## Mean nearest-neighbour distance and work function for films that contain niobium

VASP was used with PBE to calculate the mean nearest-neighbour distance and work function of the 11 films that contain niobium tabulated below.

| crystal | crystal structure | film | mean nearest-neighbour distance (Å) | work function (eV) |
|---|---|---|---|---|
| NbPt2(010) | Immm | 9.9 Å | 2.766 | 4.651 |
| NbWO4(010) | Cmmm | 10.7 Å | 1.976 | 4.650 |
| NbAlRu2(110) | P4/mmm | 4.4 Å | 2.579 | 4.551 |
| NbW2(100) | I4/mmm | 8.0 Å | 2.669 | 4.037 |
| NbReSi(10-10) | P-62m | 5.9 Å | 2.532 | 4.446 |
| NbC(001) | – | 11 Å, Nb at the surface | 2.185 | 3.653 |
| Zr3NbC4(11-20) | R-3m | 6.6 Å | 2.146 | 3.242 |
| TaNbSi4(001) | – | 9 Å, Nb at the surface | 2.569 | 4.129 |
| TaNbAsP(11-20) | P3m1 | 8.4 Å | 2.517 | 4.185 |
| NbWMo(100) | Fmm2 | 8.0 Å | 2.599 | 4.025 |
| NbSiAs(100) | P4/nmm | 8.8 Å | 2.585 | 4.492 |

The largest work function in the table belongs to NbPt2(010) (4.651 eV), and the smallest to Zr3NbC4(11-20) (3.242 eV). Across these entries, work function does not follow mean nearest-neighbour distance in any obvious way.